Data set on crystals of three elements: Fermi velocity, density, density of states near the Fermi level and volume per atom

Listed below are 10 crystals of three elements and their Fermi velocity, density, density of states near the Fermi level and volume per atom, each computed in Quantum ESPRESSO with LDA.

\begin{tabular}{lrrrr}
\hline
crystal & mean Fermi velocity (×10⁵ m/s) & density (g/cm³) & DOS within 0.2 eV of the Fermi level (states/eV per atom) & volume per atom (Å³) \\
\hline
TaSF2 (P4/mmm) & 5.422 & 5.60 & 0.4 & 18.622 \\
ScAlPd2 (Heusler) & 6.356 & 7.78 & 0.5 & 15.194 \\
WO2F (P4/mmm) & 6.630 & 6.90 & 0.3 & 14.139 \\
HfMoN (P3m1) & 5.964 & 12.10 & 0.3 & 13.190 \\
VWSi2 (Pmmm) & 5.241 & 9.21 & 0.7 & 13.120 \\
MnFePt (P3m1) & 3.290 & 14.47 & 1.3 & 11.704 \\
Hf2CN (P4/mmm) & 9.133 & 13.76 & 0.2 & 11.556 \\
WSiC2 (P3m1) & 4.638 & 8.65 & 0.3 & 11.325 \\
ZrTaN2 (P-6m2) & 4.644 & 11.52 & 0.3 & 10.821 \\
TaWC2 (P4/mmm) & 8.474 & 15.49 & 0.4 & 10.421 \\
\hline
\end{tabular}

Of the crystals listed, TaWC2 has the highest density, 15.49 g/cm³, and TaSF2 has the lowest density, 5.60 g/cm³. The volumes per atom roughly run against the densities, with the smaller volumes per atom found mostly among the crystals of higher density. This does not hold for HfMoN compared with WSiC2. With a higher density, 12.10 g/cm³ versus 8.65 g/cm³, HfMoN nonetheless has a larger volume per atom, 13.190 Å³ versus 11.325 Å³. The mean atomic mass is 96.1 u for HfMoN and 59.0 u for WSiC2. This difference accounts for the greater density of HfMoN, even though its volume per atom is larger. Similarly, the results for MnFePt and ZrTaN2 do not fit the tendency. With 14.47 g/cm³ and 11.52 g/cm³, respectively, the density is higher for MnFePt, but the volume per atom of MnFePt, 11.704 Å³, is larger than that of ZrTaN2, 10.821 Å³. The higher density of MnFePt compared with ZrTaN2 is explained by its mean atomic mass of 102.0 u, against 75.0 u, which outweighs its larger volume per atom. A mean density of 12.63 g/cm³ is obtained for the 3 crystals that contain carbon, compared with 9.65 g/cm³ for the others.

A slight underestimate of the volume is usual for LDA, and the densities are correspondingly slightly too high.